The table lists the net spin moments per atom of 8 crystals that contain aluminium, calculated with PW91 in VASP. We take the crystal structures from an earlier relaxation with PBEsol. We obtain the mean atomic mass from the formula, not from the calculations.

| crystal | structure | net moment per atom (μB) | mean atomic mass (u) |
|---|---|---|---|
| MnAl2ReSn2 | P-4m2 | 0.437 | 89 |
| AlMo4Se8 | F-43m | 0.056 | 80 |
| MnAl4NiIr2 | Cmmm | 0.122 | 76 |
| Al2Co9Ge | P4/mmm | 0.875 | 55 |
| Al2Ni9Ge | P4/mmm | 0.000 | 55 |
| MnAl4NiRu2 | Cmmm | 0.248 | 53 |
| MnAl4Co2Ni | Cmmm | 0.086 | 42 |
| VAlAsN | P3m1 | 0.499 | 42 |

Of all entries, Al2Co9Ge reaches the largest net spin moment per atom (0.875 μB), while Al2Ni9Ge stays at the smallest (0.000 μB). The net spin moment per atom and the mean atomic mass show no clear relation in this table. Of the crystals, 4 contain nickel. Their mean net spin moment per atom is 0.114 μB, compared with 0.467 μB for the rest.